The table below lists mean nearest-neighbour distance, formation energy and band gap for 11 crystals that contain lithium. All values were calculated with PBEsol in Quantum ESPRESSO.

```
crystal	mean nearest-neighbour distance (Å)	formation energy (eV/atom)	band gap (eV)
Li2La2Si2Ge (Cmc2_1)	2.71	-0.67	0.0
LiMgPtSn (F-43m)	2.78	-0.68	0.0
LiScN2Cl2 (P2_1/c)	1.91	-1.18	0.0
Li2CrSe2 (P-4m2)	2.52	-0.72	0.0
LiCdPt6 (P4/mmm)	2.71	-0.27	0.0
LiAuSe (P6_3/mmc)	2.70	-0.48	0.0
Li7Zn (P-6m2)	2.85	-0.03	0.0
Li2TeH2O (Pm)	1.58	-0.95	0.3
CaLi2ZrS4 (Pc)	2.54	-1.65	1.6
Na3Li5O4 (P-43m)	2.13	-1.50	3.4
Li6MgBr8 (Fm-3m)	2.69	-1.68	4.7
```

The mean nearest-neighbour distance ranges from 1.58 Å for Li2TeH2O to 2.85 Å for Li7Zn. The trend is positive. Crystals whose formation energy is higher usually show a larger mean nearest-neighbour distance. Li2TeH2O and Li6MgBr8 do not fit. With −0.95 eV/atom against −1.68 eV/atom, Li2TeH2O has the higher formation energy. Its mean nearest-neighbour distance, 1.58 Å, is nonetheless smaller than that of Li6MgBr8, 2.69 Å. Compare also LiScN2Cl2 with CaLi2ZrS4. The formation energy is higher for LiScN2Cl2 (−1.18 eV/atom) than for CaLi2ZrS4 (−1.65 eV/atom). The mean nearest-neighbour distance does not follow. It is smaller for LiScN2Cl2 (1.91 Å) than for CaLi2ZrS4 (2.54 Å).

As a rule, PBEsol underestimates band gaps compared with measurement.